This table covers 10 crystals of three elements. Its columns give the elastic constant C13 and minimum optical phonon frequency, computed with PET-MAD-S 1.6 using UPET.

```
crystal	structure	C13 (GPa)	min. optical phonon at Γ (cm⁻¹)
TiSi5N8	I-4	188.5	141.94
Nb2SiC	R-3m	163.3	177.86
Cu2PtRh	P4mm	157.1	103.84
TiWC	P3m1	151.4	171.76
YIn5N6	P31m	94.5	92.21
Be4CdS5	R3m	39.7	51.11
MgSn2Sb2	R-3m	27.9	57.44
BaCuTe2	P4/nmm	23.6	32.32
Na2Hf3Cl8	R3m	16.9	84.07
Na4AsF	R-3m	7.6	-134.64
```

Now compare the minimum optical phonon frequency with the elastic constant C13. Crystals whose minimum optical phonon frequency is higher mostly have a higher elastic constant C13 too. This is a tendency, not a strict rule. Not every pair follows this. For Na2Hf3Cl8, the minimum optical phonon frequency is 84.07 cm⁻¹, above the 51.11 cm⁻¹ of Be4CdS5. But the elastic constant C13 of Na2Hf3Cl8 is 16.9 GPa, which is lower than the 39.7 GPa of Be4CdS5. In the table, Nb2SiC has the highest minimum optical phonon frequency. That value is 177.86 cm⁻¹. At the other end sits Na4AsF, with −134.64 cm⁻¹.

If you see a negative phonon frequency below, read it as imaginary. Imaginary frequencies mean the structure is not stable. It would not stay in this form.